Table of elastic constant C11 and maximum zone-centre phonon frequency without LO shift for crystals that contain oxygen

This entry covers 8 crystals that contain oxygen. Their elastic constant C11 and maximum zone-centre phonon frequency without LO shift come from PBEsol calculations run in VASP.

```
crystal            C11 (GPa)  max. phonon at Γ, no LO shift (cm⁻¹)
NaLu2CuO4 (I-4m2)     238.77                                481.47
Sr2TiO4 (I4/mmm)      263.59                                556.77
Ca2ScBiO6 (R-3)       253.69                                670.13
Mg6CdO7 (I4/mmm)      305.38                                671.80
Zn2Al3InO8 (R-3m)     308.90                                691.26
Sr2YFeO6 (Fm-3m)      281.42                                788.71
Sr2VAlO6 (Fm-3m)      311.73                                801.58
BaCaHf2O6 (Fm-3m)     367.89                                857.28
```

- The maximum zone-centre phonon frequency without LO shift ranges from 481.47 cm⁻¹ for NaLu2CuO4 up to 857.28 cm⁻¹ for BaCaHf2O6.
- A higher maximum zone-centre phonon frequency without LO shift tends to come with a higher elastic constant C11 in this table.
- It does not hold for Ca2ScBiO6 and Sr2TiO4. Here the crystal with the higher maximum zone-centre phonon frequency without LO shift, Ca2ScBiO6 (670.13 cm⁻¹ against 556.77 cm⁻¹), is also the one whose elastic constant C11 is lower (253.69 GPa against 263.59 GPa).
- With a maximum zone-centre phonon frequency without LO shift of 670.13 cm⁻¹, Ca2ScBiO6 is very close to Mg6CdO7 at 671.80 cm⁻¹. In elastic constant C11, however, the two are well apart, at 253.69 GPa and 305.38 GPa.

Whether all of these crystals can be made is not something these calculations show. A few of them exist only on paper.